# Crystals of two elements and their transverse speed of sound and longitudinal speed of sound

The following table holds calculated transverse speed of sound and longitudinal speed of sound for 16 crystals of two elements. Tblite was used with GFN1-xTB for all of them.

```
crystal    structure  transverse speed of sound (km/s)  longitudinal speed of sound (km/s)
Ge3Sn5         P-43m                               1.9                                3.99
Si7Sn             Pm                               3.7                                6.85
RhRu11          Amm2                               3.4                                5.72
TiC      zinc blende                               3.2                                7.58
SiC5           P-3m1                               9.1                               14.74
GeSn           P-3m1                               1.5                                3.59
BP       zinc blende                               6.8                               10.88
TiRh7          Fm-3m                               3.0                                5.33
NbW6            Fmmm                               2.8                                5.24
Si2Sn       I4_1/amd                               2.8                                5.54
SiC7           P-43m                               9.2                               15.17
Si5Ge3         P-43m                               3.6                                6.42
Si3Sn          P-4m2                               3.1                                5.96
TaW6            C2/m                               2.9                                5.31
SiSn           P-3m1                               1.8                                4.07
SiSn     zinc blende                               2.3                                4.64
```

No crystal in the table has a longitudinal speed of sound above that of SiC7, which is 15.17 km/s. No crystal has one below that of GeSn, which is 3.59 km/s. As a rule, a higher transverse speed of sound goes with a higher longitudinal speed of sound in this table. The tendency does not hold for Si5Ge3 and TiC. The transverse speed of sound of Si5Ge3 is 3.6 km/s, that of TiC is 3.2 km/s. The longitudinal speed of sound of Si5Ge3 is 6.42 km/s, that of TiC is 7.58 km/s, so it is lower for Si5Ge3.